For 18 crystals of space group Fm-3m that contain oxygen, the maximum atomic spin moment and lattice parameter a were calculated with PBE+U using VASP, and the results are gathered in the following table.

| crystal | max. spin moment of an atom (μB) | a (Å) |
|---|---|---|
| Mn6PbO8 | 4.3 | 9.83 |
| Fe6HgO8 | 3.6 | 9.62 |
| Ba2YVO6 | 0.0 | 8.32 |
| Sr2HfMnO6 | 3.0 | 7.96 |
| Ba2MnSO6 | 4.6 | 7.95 |
| Ba2CoWO6 | 2.8 | 8.21 |
| V3PbO4F6 | 1.1 | 10.49 |
| Mn6PtGe2O9 | 4.6 | 10.09 |
| Ba2NiReO6 | 1.8 | 8.13 |
| Zr3CoO4F6 | 2.8 | 10.82 |
| MgFe6O8 | 3.6 | 9.41 |
| Ba2LuVO6 | 0.0 | 8.24 |
| Sr2TiMnO6 | 3.0 | 7.79 |
| Eu2TaAlO6 | 6.7 | 7.86 |
| Ca2GdBiO6 | 6.8 | 8.60 |
| Sr2ZrMnO6 | 3.0 | 8.00 |
| InFe6O8 | 3.7 | 9.57 |
| Ba2VCrO6 | 2.9 | 7.98 |

The mean maximum atomic spin moment is 1.0 μB among the 4 crystals that contain vanadium and 3.9 μB among those that do not. The maximum atomic spin moment offers little guidance as to the lattice parameter a here, since the two show no clear connection across the table.